# Survey of crystals of space group P-43m: mean nearest-neighbour distance and band gap

This table gives calculated mean nearest-neighbour distance and band gap for 14 crystals of space group P-43m. The method is LDA, and the program is GPAW 26.7.0. The column of mean atomic masses is derived from the formulas rather than computed.

| crystal | mean nearest-neighbour distance (Å) | mean atomic mass (u) | band gap (eV) |
|---|---|---|---|
| Si4Ge3C | 2.132 | 42.8 | 0.0 |
| Si7C | 2.110 | 26.1 | 0.0 |
| Hg4Te3Se | 2.705 | 158.0 | 0.0 |
| Ge3As4 | 2.457 | 73.9 | 0.0 |
| TaCu3Se4 | 2.366 | 85.9 | 0.3 |
| LuY3Pt4Sb4 | 2.783 | 142.4 | 0.4 |
| AlGa3Sb4 | 2.622 | 90.4 | 0.4 |
| Ga4As3P | 2.397 | 66.8 | 0.8 |
| Ga3AlAs4 | 2.437 | 67.0 | 0.8 |
| Mg3HgTe4 | 2.757 | 98.0 | 1.2 |
| MgZn3O4 | 1.941 | 35.6 | 1.4 |
| Si3GeC4 | 1.892 | 25.6 | 1.6 |
| TaCu3S4 | 2.300 | 62.5 | 1.9 |
| Mg3ZnO4 | 1.950 | 25.3 | 2.8 |

- LuY3Pt4Sb4 has the largest mean nearest-neighbour distance in the table, 2.783 Å, and Si3GeC4 has the smallest, at 1.892 Å.
- The mean atomic mass and the mean nearest-neighbour distance tend to rise together: a higher mean atomic mass usually comes with a larger mean nearest-neighbour distance.
- The tendency does not hold for TaCu3Se4 and Ga3AlAs4. The mean atomic mass of TaCu3Se4 is higher (85.9 u against 67.0 u), but its mean nearest-neighbour distance is smaller (2.366 Å against 2.437 Å).